The volume per atom and density of 14 crystals of two elements follow. They were calculated with VASP, using PBE+rVV10. The mean atomic mass is not a calculated result. It follows from the formula.

| crystal | structure | volume per atom (Å³) | density (g/cm³) | mean atomic mass (u) |
|---|---|---|---|---|
| Li2Se | antifluorite | 17.8 | 2.9 | 30.95 |
| SiC | zinc blende | 10.4 | 3.2 | 20.05 |
| Mg3Sb2 | P-3m1 | 26.3 | 4.0 | 63.29 |
| TiSi2 | Fddd | 14.1 | 4.1 | 34.68 |
| GaAs | wurtzite | 23.4 | 5.1 | 72.32 |
| GaSb | zinc blende | 29.5 | 5.4 | 95.74 |
| HfS2 | CdI2 type | 22.7 | 5.9 | 80.87 |
| GaN | wurtzite | 11.7 | 6.0 | 41.87 |
| LaTe | rock salt | 33.6 | 6.6 | 133.25 |
| MoSe2 | P6_3/mmc | 20.8 | 6.7 | 84.63 |
| MoTe2 | P6_3/mmc | 25.3 | 7.7 | 117.05 |
| TmS | rock salt | 21.2 | 7.9 | 100.50 |
| CdO | rock salt | 13.4 | 7.9 | 64.20 |
| PbTe | rock salt | 34.6 | 8.0 | 167.40 |

The volume per atom ranges from 10.4 Å³ for SiC to 34.6 Å³ for PbTe. The volume per atom and the mean atomic mass tend to rise together. A larger volume per atom usually comes with a higher mean atomic mass.

An exception: Mg3Sb2 has a larger volume per atom than MoSe2 (26.3 Å³ against 20.8 Å³). Its mean atomic mass is lower all the same (63.29 u against 84.63 u). For the 3 crystals that contain tellurium, the volume per atom averages 31.2 Å³. The remaining crystals average 19.2 Å³.